Films that contain gallium, with calculated electron affinity and minimum direct gap

The table below lists electron affinity and minimum direct gap for 14 films that contain gallium, calculated with HSE03 in VASP. The crystal structures had been relaxed beforehand with a different method, r2SCAN.

| crystal | crystal structure | film | electron affinity (eV) | minimum direct gap (eV) |
|---|---|---|---|---|
| Al2Ga3As5(100) | I-4m2 | 6.0 Å | 4.7 | 1.16 |
| Ga5Sb2As2P(11-20) | R3m | 6.2 Å | 4.6 | 0.74 |
| AlGaIn3P5(11-20) | R3m | 6.1 Å | 4.6 | 1.22 |
| GaCuTe2(110) | I-42d | 6.4 Å | 4.5 | 1.20 |
| GaIn2Sb3(010) | Imm2 | 20.3 Å | 4.0 | 0.65 |
| Ga2InAs3(010) | Imm2 | 18.7 Å | 4.0 | 1.13 |
| Al3GaInP5(11-20) | R3m | 7.8 Å | 4.0 | 2.13 |
| GaAs(001) | Pa-3 | 10.6 Å | 4.0 | 1.06 |
| AlGaPN(11-20) | P3m1 | 5.2 Å | 3.9 | 2.05 |
| AlGa2B3N6(010) | Cm | 4.3 Å | 3.9 | 1.66 |
| Ga3Sb2As(100) | I-4m2 | 4.2 Å | 3.8 | 1.28 |
| Ga3AsN2(010) | Cmc2_1 | 8.9 Å | 3.7 | 2.02 |
| GaIn2SbAs2(100) | Imm2 | 4.3 Å | 3.4 | 2.03 |
| ScGaN2(11-20) | P3m1 | 8.4 Å | 2.2 | 2.61 |

The largest electron affinity in the table is that of Al2Ga3As5(100), at 4.7 eV, and the smallest is that of ScGaN2(11-20), at 2.2 eV. A larger minimum direct gap mostly goes together with a smaller electron affinity in this table.

Compared with Ga3Sb2As(100), Al3GaInP5(11-20) has a larger minimum direct gap, 2.13 eV against 1.28 eV. Its electron affinity, however, is larger: 4.0 eV against 3.8 eV. A further exception concerns Al2Ga3As5(100) and GaIn2Sb3(010). Al2Ga3As5(100) has the larger minimum direct gap of the two (1.16 eV against 0.65 eV), yet its electron affinity is larger than that of GaIn2Sb3(010) (4.7 eV against 4.0 eV).